# Minimum optical phonon frequency and volume per atom for a set of crystals that contain chlorine

The table below lists the minimum optical phonon frequency and volume per atom of 10 crystals that contain chlorine, as calculated with PBEsol in VASP 6.6.1.

\begin{tabular}{lrrr}
\hline
crystal & structure & min. optical phonon at Γ (cm⁻¹) & volume per atom (Å³) \\
\hline
Li2CoCl4 & Cmmm & 88.32 & 18.3 \\
Y2PCl3 & P4/mmm & 34.53 & 26.1 \\
Na2BH4ClO4 & P4/nmm & 113.54 & 10.4 \\
Cs2AgAuCl6 & I4/mmm & 38.41 & 28.4 \\
FeAsCl & Pmn2\_1 & 121.98 & 15.7 \\
Mg2AsCl & R3m & 58.33 & 25.9 \\
ZrBN2Cl & I-4m2 & 166.90 & 13.5 \\
InAgAsCl & I2\_12\_12\_1 & 10.95 & 27.2 \\
Rb2NbCl6 & Fm-3m & 39.12 & 27.2 \\
Cs2ScAgCl6 & Fm-3m & 43.36 & 27.5 \\
\hline
\end{tabular}

Crystals with a larger volume per atom tend, on the whole, to have a lower minimum optical phonon frequency. Cs2ScAgCl6 departs from this tendency. Its volume per atom is larger than that of Y2PCl3 (27.5 Å³ against 26.1 Å³), yet its minimum optical phonon frequency is higher (43.36 cm⁻¹ against 34.53 cm⁻¹). The mean minimum optical phonon frequency is 30.91 cm⁻¹ among the 3 crystals that contain silver and 88.96 cm⁻¹ among those that do not. The minimum optical phonon frequency ranges from 10.95 cm⁻¹ for InAgAsCl to 166.90 cm⁻¹ for ZrBN2Cl.